Computed transverse speed of sound, linear thermal expansion coefficient at 300 K, refractive index and Poisson's ratio of crystals that contain rubidium

The table that follows gives calculated values of transverse speed of sound, linear thermal expansion coefficient at 300 K, refractive index and Poisson's ratio for 13 crystals that contain rubidium. All calculations were run in VASP with PBEsol.

| crystal | structure | transverse speed of sound (km/s) | linear thermal expansion at 300 K (×10⁻⁶/K) | long-wavelength refractive index | Poisson's ratio |
|---|---|---|---|---|---|
| RbO | Immm | 1.688 | 28.4 | 1.7 | 0.332 |
| Rb3TaO8 | I-42m | 1.761 | 37.2 | 1.7 | 0.303 |
| RbAu3Se2 | P-3m1 | 0.940 | 34.6 | 2.7 | 0.300 |
| CsRb3F4 | Pm-3m | 1.794 | 35.7 | 1.5 | 0.296 |
| RbI | rock salt | 1.208 | 42.0 | 1.7 | 0.294 |
| Rb2IBr | P4/mmm | 1.301 | 43.9 | 1.8 | 0.290 |
| Rb4IBr3 | Pm-3m | 1.361 | 41.9 | 1.6 | 0.288 |
| Rb4BrCl3 | Pm-3m | 1.627 | 38.7 | 1.6 | 0.284 |
| Rb3KF4 | Pm-3m | 2.054 | 35.0 | 1.5 | 0.284 |
| CsRb2I3 | P-3m1 | 1.310 | 54.2 | 1.8 | 0.262 |
| RbLaS2 | R-3m | 2.394 | 14.8 | 2.2 | 0.261 |
| RbI | CsCl type | 1.354 | 53.8 | 1.8 | 0.261 |
| RbYS2 | R-3m | 2.772 | 14.3 | 2.2 | 0.244 |

Where the linear thermal expansion coefficient at 300 K is larger, the transverse speed of sound is usually lower. Counter to this trend, the linear thermal expansion coefficient at 300 K of Rb4IBr3 (41.9 ×10⁻⁶/K) is larger than that of RbAu3Se2 (34.6 ×10⁻⁶/K), and yet the transverse speed of sound of Rb4IBr3 (1.361 km/s) is higher than that of RbAu3Se2 (0.940 km/s). Similar as they are in linear thermal expansion coefficient at 300 K (34.6 ×10⁻⁶/K for RbAu3Se2, 35.0 ×10⁻⁶/K for Rb3KF4), these two crystals are far apart in transverse speed of sound (0.940 km/s and 2.054 km/s).